Calculated change in volume per atom, maximum gap near the Fermi level, maximum atomic spin moment and distance to the site's neighbours for 8 point defects in crystals that contain zinc are given in the table. The calculations used r2SCAN+D3(BJ)-ATM as implemented in the unnamed plane-wave code.

| crystal | crystal structure | defect | change in volume (%) | max. gap near the Fermi level (eV) | max. spin moment of an atom (μB) | mean distance to neighbours (Å) |
|---|---|---|---|---|---|---|
| Sr2ZnMoO6 | I4/m | V-doped, cell of 40 atoms | −1.53 | 2.105 | 0.093 | 1.8783 |
| ZnGeO3 | Pnma | Ga-doped, cell of 40 atoms | 0.67 | 2.874 | 0.059 | 1.9662 |
| ZnS | wurtzite | Rh-doped, cell of 36 atoms | 0.39 | 1.079 | 1.726 | 2.3737 |
| ZnAl2O4 | spinel | Ag-doped, cell of 56 atoms | 1.43 | 3.828 | 0.391 | 2.0884 |
| ZnTe | zinc blende | Zr-doped, cell of 32 atoms | 1.99 | 1.265 | 1.178 | 2.8328 |
| KZn2BBr2O3 | R32 | Sb-doped, cell of 63 atoms | 1.58 | 2.561 | 0.202 | 2.2229 |
| MgZn2O3 | Pmm2 | 6.25% Ag | 1.22 | 1.574 | 0.280 | 2.2039 |
| ZnO | wurtzite | N-doped, cell of 36 atoms | −0.04 | 0.967 | 0.342 | 1.9336 |

As a rule, though not without exceptions, a larger change in volume per atom goes together with a larger distance to the site's neighbours in this table. An exception is Ag-doped ZnAl2O4: its change in volume per atom (1.43 %) is larger than that of Rh-doped ZnS (0.39 %), yet its distance to the site's neighbours (2.0884 Å) is smaller than that of Rh-doped ZnS (2.3737 Å).